Point defects in crystals that contain selenium: gap between filled and empty levels, outward shift of the neighbours and maximum shift of a host atom

The table below lists the gap between filled and empty levels, outward shift of the neighbours and maximum shift of a host atom of 7 point defects in crystals that contain selenium, as calculated with r2SCAN in the unnamed code.

```
crystal,crystal structure,defect,gap between filled and empty levels (eV),mean outward shift of neighbours (Å),max. shift of a host atom (Å)
ZnGaAgSe3,Cm,"Zn-on-Ga antisite, cell of 36 atoms",0.000,0.021,0.075
Zn2SeS,P3m1,"S-on-Se antisite (site 1 of 2), cell of 32 atoms",2.085,-0.079,0.092
WSeS,–,"S-on-Se antisite, sheet, cell of 36 atoms",1.776,-0.006,0.050
KMo3Se3,P6_3/m,"Mo vacancy, cell of 27 atoms",0.000,-0.032,0.298
Zn3Hg2Se5,Imm2,"Hg-on-Se antisite (site 2 of 3), cell of 30 atoms",0.757,0.039,0.765
Zn4SeS3,P-43m,"S vacancy, cell of 31 atoms",2.126,-0.297,0.298
Sc2Se3,R-3,"Sc vacancy (site 2 of 3), cell of 39 atoms",0.000,0.065,0.073
```

The gap between filled and empty levels and the outward shift of the neighbours tend to move in opposite directions: where the gap between filled and empty levels is larger, the outward shift of the neighbours is mostly smaller. One departure from this pattern concerns the Hg-on-Se antisite in Zn3Hg2Se5 and the Mo vacancy in KMo3Se3. The gap between filled and empty levels of the Hg-on-Se antisite in Zn3Hg2Se5 is larger (0.757 eV against 0.000 eV), while its outward shift of the neighbours is larger (0.039 Å against -0.032 Å). A mean gap between filled and empty levels of 1.996 eV is found for the 3 entries that contain sulfur, compared with 0.189 eV for the rest of the table. The S-on-Se antisite in Zn2SeS and the S vacancy in Zn4SeS3 have nearly the same gap between filled and empty levels, 2.085 eV and 2.126 eV, yet differ clearly in outward shift of the neighbours, with -0.079 Å against -0.297 Å.